### Table of minimum direct gap, mean nearest-neighbour distance and density for crystals of space group Fddd

The following table covers 6 crystals of space group Fddd and gives their minimum direct gap, mean nearest-neighbour distance and density as calculated with PBEsol in the unnamed plane-wave code.

```
crystal     minimum direct gap (eV)  mean nearest-neighbour distance (Å)  density (g/cm³)
SrN6                            3.7                               1.3878            2.778
Na2SO4                          5.1                               1.7324            2.657
Li2SO4                          6.1                               1.6327            2.592
Cs2NbCuSe4                      2.0                               2.7199            4.712
InOF                            1.5                               2.1427            6.557
Ag2SO4                          1.4                               1.7202            5.455
```

In general, where the minimum direct gap is larger, the density is lower. The trend fails for InOF against Ag2SO4: InOF leads in minimum direct gap (1.5 eV against 1.4 eV), but its density is higher (6.557 g/cm³ against 5.455 g/cm³). Li2SO4 tops the table in minimum direct gap with 6.1 eV. Ag2SO4 sits at the bottom with 1.4 eV. For the 3 crystals that contain sulfur, the minimum direct gap averages 4.2 eV. The rest average 2.4 eV.